## Gallium interstitials: density of states near the Fermi level and defect formation energy

The table lists the density of states near the Fermi level and defect formation energy of 8 gallium interstitials, all calculated with r2SCAN in VASP.

| crystal | crystal structure | defect | DOS within 0.4 eV of the Fermi level (states/eV per atom) | defect formation energy (eV) |
|---|---|---|---|---|
| Hf5Ga3 | P6_3/mcm | Ga interstitial, cell of 33 atoms | 0.684 | 0.2 |
| GaInTe2 | R-3m | Ga interstitial, cell of 29 atoms | 0.388 | 1.0 |
| Sr2AlGa3Au4 | P-4m2 | Ga interstitial, cell of 31 atoms | 0.379 | 1.4 |
| Ga3Pt2 | P-3m1 | Ga interstitial, cell of 31 atoms | 0.227 | 2.9 |
| Ga3In2Sb5 | R3m | Ga interstitial, cell of 31 atoms | 0.196 | 1.9 |
| Ga2SbAs | P3m1 | Ga interstitial, cell of 37 atoms | 0.180 | 2.0 |
| GaBAsP | P3m1 | Ga interstitial, cell of 37 atoms | 0.114 | 2.5 |
| Ga5PN4 | R3m | Ga interstitial, cell of 31 atoms | 0.100 | 4.7 |

The Ga interstitial in Ga5PN4 has the highest defect formation energy in the table, 4.7 eV, and the Ga interstitial in Hf5Ga3 the lowest, 0.2 eV. A higher density of states near the Fermi level usually goes with a lower defect formation energy, although the trend is not strict. The Ga interstitial in Ga3Pt2 and the Ga interstitial in Ga2SbAs run against this trend: the Ga interstitial in Ga3Pt2 has the higher density of states near the Fermi level (0.227 states/eV per atom against 0.180 states/eV per atom), yet its defect formation energy is higher, 2.9 eV against 2.0 eV.

These energies describe neutral defects, for atoms exchanged with the pure elements.